### Calculated mean nearest-neighbour distance, formation energy, bulk modulus and Young's modulus of crystals of space group P1 that contain arsenic

For 16 crystals of space group P1 that contain arsenic, the mean nearest-neighbour distance, formation energy, bulk modulus and Young's modulus given here were obtained from PET-OMat-S calculations carried out with UPET.

| crystal | mean nearest-neighbour distance (Å) | formation energy (eV/atom) | bulk modulus (GPa) | Young's modulus (GPa) |
|---|---|---|---|---|
| In4Sb2AsP | 2.6837 | −0.15 | 43 | 56.9 |
| Cd2GeSnAs4 | 2.5505 | −0.06 | 46 | 50.0 |
| AlIn4SbAs4 | 2.6050 | −0.24 | 48 | 66.6 |
| AlGa3Sb2As2 | 2.5421 | −0.22 | 52 | 80.0 |
| ZnCdSn2As2P2 | 2.4980 | −0.15 | 53 | 73.6 |
| AlGa2In3As6 | 2.5322 | −0.30 | 54 | 75.2 |
| AlGa5Sb2As4 | 2.5196 | −0.27 | 54 | 86.5 |
| Al5Ga4In3As12 | 2.5021 | −0.35 | 59 | 86.1 |
| Ga6Sb2AsP3 | 2.4424 | −0.28 | 59 | 96.3 |
| Ga4In2As3P3 | 2.4478 | −0.31 | 61 | 90.4 |
| AlGa4InAs3P3 | 2.4329 | −0.36 | 64 | 96.4 |
| AlGa5As4P2 | 2.4200 | −0.38 | 65 | 102.3 |
| Al7Sb2As2P3 | 2.4476 | −0.42 | 66 | 96.7 |
| Ga6As3PN2 | 2.1502 | −0.30 | 85 | 131.4 |
| Ni4BiAs3P4 | 2.3134 | −0.22 | 114 | 136.1 |
| Fe4SbAs3S4 | 2.2647 | −0.41 | 152 | 246.8 |

In general, a higher formation energy goes along with a lower bulk modulus in this set. Ni4BiAs3P4 and Al5Ga4In3As12 go against this: Ni4BiAs3P4 has the higher formation energy of the two (−0.22 eV/atom against −0.35 eV/atom), yet its bulk modulus is higher (114 GPa against 59 GPa). The formation energy ranges from −0.42 eV/atom for Al7Sb2As2P3 up to −0.06 eV/atom for Cd2GeSnAs4.